**Calculated density and volume per atom of crystals of space group P4/mmm that contain phosphorus**

Calculations with PBE in VASP give the density and volume per atom of the 11 crystals of space group P4/mmm that contain phosphorus listed below. Unlike the other columns, the mean atomic mass comes from the chemical formula, not from the calculations.

| crystal | mean atomic mass (u) | density (g/cm³) | volume per atom (Å³) |
|---|---|---|---|
| PTe3 | 103.44 | 6.84 | 25.1 |
| Al4B3P | 21.42 | 2.81 | 12.6 |
| ScBSbP3 | 45.07 | 3.39 | 22.1 |
| Ga3P | 60.04 | 5.62 | 17.7 |
| Al2GaP2 | 37.13 | 2.83 | 21.8 |
| Sn3P4 | 68.58 | 5.02 | 22.7 |
| MoP | 63.46 | 6.70 | 15.7 |
| GaP3 | 40.66 | 4.24 | 15.9 |
| MgReP3 | 60.69 | 4.62 | 21.8 |
| SiP5 | 30.49 | 2.71 | 18.6 |
| Sc3Ir4P | 116.84 | 12.08 | 16.1 |

There is a tendency for the density to be higher in crystals whose mean atomic mass is higher. Compare ScBSbP3 with GaP3: a higher mean atomic mass for ScBSbP3 (45.07 u against 40.66 u) comes with a lower density (3.39 g/cm³ against 4.24 g/cm³). Why is ScBSbP3 the less dense crystal despite its heavier atoms? Its atoms take up more room, 22.1 Å³ per atom compared with 15.9 Å³ for GaP3. Since density is mean atomic mass divided by volume per atom, this accounts for the difference. The highest density belongs to Sc3Ir4P (12.08 g/cm³), the lowest density to SiP5 (2.71 g/cm³).